### Sheets that contain tellurium: density of states near the Fermi level and work function

We look at 6 sheets that contain tellurium. The table gives their density of states near the Fermi level and work function. The values were calculated in CP2K 2026.2 with LDA. The atomic positions and cells had already been relaxed with PBE+D3(BJ).

```
crystal            form  DOS within 0.2 eV of the Fermi level (states/eV per atom)  work function (eV)
GaSbTeSe2  single layer                                                      0.320               5.399
LaYTe6         2 layers                                                      0.260               5.231
VTeSe          2 layers                                                      0.648               5.134
ZrTe2          5 layers                                                      0.329               5.118
TiTe2      single layer                                                      0.490               5.046
MoTe2      single layer                                                      0.262               4.657
```

Sort the crystals by work function. The density of states near the Fermi level then rises and falls without a clear trend. The work function ranges from 4.657 eV for MoTe2 to 5.399 eV for GaSbTeSe2.